**Computed mean nearest-neighbour distance, ionisation energy and electron affinity, sheets that contain sulfur**

The following table holds calculated mean nearest-neighbour distance, ionisation energy and electron affinity for 8 sheets that contain sulfur. We run all calculations with LDA in VASP.

| crystal | form | mean nearest-neighbour distance (Å) | ionisation energy (eV) | electron affinity (eV) |
|---|---|---|---|---|
| CdSnSeS | single layer | 2.5525 | 4.31 | 4.0 |
| MnSnP2Se5S | single layer | 2.2720 | 4.93 | 4.5 |
| PtS2 | 3 layers | 2.3726 | 5.49 | 5.0 |
| WS2 | turned 180°, S over S | 2.3900 | 5.80 | 4.1 |
| Mo2SeS3 | single layer | 2.3991 | 5.97 | 4.2 |
| HfSnS4 | single layer | 2.5238 | 6.63 | 6.5 |
| ZrSnS4 | single layer | 2.5347 | 6.64 | 6.5 |
| SnS2 | parallel, S over Sn | 2.5601 | 6.86 | 5.6 |

For the 3 crystals that contain selenium, the mean electron affinity is 4.2 eV. For all others it is 5.5 eV. The table shows a tendency for electron affinity and ionisation energy to rise together.

One departure is seen for MnSnP2Se5S, whose electron affinity of 4.5 eV is larger than the 4.1 eV of WS2, while its ionisation energy of 4.93 eV is lower than the 5.80 eV of WS2. We see the same break for PtS2 compared with Mo2SeS3. The electron affinity of PtS2 is larger, at 5.0 eV against 4.2 eV for Mo2SeS3, while its ionisation energy is lower, at 5.49 eV against 5.97 eV.